# Films with (110) faces: electron affinity, mean nearest-neighbour distance, ionisation energy and minimum direct gap

For 14 films with (110) faces I ran LDA calculations in CP2K 2026.2. The table gives the resulting electron affinity, mean nearest-neighbour distance, ionisation energy and minimum direct gap.

| crystal | crystal structure | film | electron affinity (eV) | mean nearest-neighbour distance (Å) | ionisation energy (eV) | minimum direct gap (eV) |
|---|---|---|---|---|---|---|
| Mg2ZnGeO4(110) | – | 8 Å, Ge at the surface | 2.3 | 2.08 | 4.26 | 3.2 |
| ZrO2(110) | I4_1/amd | 4.2 Å | 2.9 | 1.96 | 5.58 | 2.7 |
| MgZnO2(110) | P4/mmm | 6.4 Å | 3.5 | 2.10 | 4.68 | 2.7 |
| AlN(110) | zinc blende | 4.7 Å | 3.6 | 1.80 | 5.34 | 2.0 |
| PbS(110) | rock salt | 12.5 Å | 3.8 | 2.71 | 4.65 | 0.8 |
| GaSb(110) | zinc blende | 17.3 Å | 4.2 | 2.61 | 4.58 | 0.6 |
| In2SbAs(110) | I-42d | 11.2 Å | 4.2 | 2.66 | 4.79 | 0.6 |
| InAs(110) | zinc blende | 10.8 Å | 4.3 | 2.61 | 4.93 | 0.6 |
| GaP(110) | zinc blende | 11.7 Å | 4.4 | 2.32 | 5.42 | 1.6 |
| GaN(110) | zinc blende | 6.4 Å | 4.5 | 1.88 | 6.10 | 1.8 |
| AlSb(110) | zinc blende | 11.0 Å | 4.5 | 2.63 | 5.01 | 1.2 |
| GaAgSe2(110) | I-42d | 6.3 Å | 4.6 | 2.40 | 5.81 | 1.3 |
| InN(110) | zinc blende | 8.9 Å | 5.1 | 2.11 | 5.55 | 0.5 |
| TiO2(110) | rutile | 16.2 Å | 6.0 | 1.88 | 7.63 | 1.6 |

A larger mean nearest-neighbour distance tends to go with a smaller minimum direct gap, though not in every case. One exception: AlSb(110) has a larger mean nearest-neighbour distance than InN(110), 2.63 Å against 2.11 Å, but its minimum direct gap is larger, 1.2 eV against 0.5 eV. The mean nearest-neighbour distance hardly differs between MgZnO2(110) (2.10 Å) and InN(110) (2.11 Å). The minimum direct gap does: 2.7 eV against 0.5 eV.